**Minimum optical phonon frequency, Poisson's ratio and transverse speed of sound of crystals of space group Cm that contain phosphorus**

Calculated values of minimum optical phonon frequency, Poisson's ratio and transverse speed of sound are given for 9 crystals of space group Cm that contain phosphorus. All calculations were carried out in the unnamed code at the PBEsol level.

| crystal | min. optical phonon at Γ (cm⁻¹) | Poisson's ratio | transverse speed of sound (km/s) |
|---|---|---|---|
| In4SbAsP2 | 36.46 | 0.30 | 2.23 |
| In4AsP3 | 46.88 | 0.29 | 2.48 |
| GaIn3P4 | 53.85 | 0.28 | 2.78 |
| Ga3SbAsP | 60.55 | 0.24 | 2.83 |
| AlGa2In2P5 | 61.11 | 0.27 | 3.17 |
| Al4SbAs2P | 59.14 | 0.27 | 3.23 |
| AlGa5As2P4 | 70.84 | 0.25 | 3.36 |
| Al6SbAsP4 | 75.84 | 0.27 | 3.69 |
| B4SbAsP2 | 132.06 | 0.16 | 5.21 |

The transverse speed of sound ranges from 2.23 km/s for In4SbAsP2 to 5.21 km/s for B4SbAsP2. The minimum optical phonon frequency and the transverse speed of sound largely increase together: the higher the transverse speed of sound, the higher the minimum optical phonon frequency in most cases. One deviation is found for Al4SbAs2P and Ga3SbAsP. The transverse speed of sound is 3.23 km/s for Al4SbAs2P and 2.83 km/s for Ga3SbAsP, while the minimum optical phonon frequency is 59.14 cm⁻¹ and 60.55 cm⁻¹, so the minimum optical phonon frequency of Al4SbAs2P is lower despite its higher transverse speed of sound. A mean transverse speed of sound of 2.67 km/s is obtained for the 4 crystals that contain indium, compared with 3.66 km/s for the others.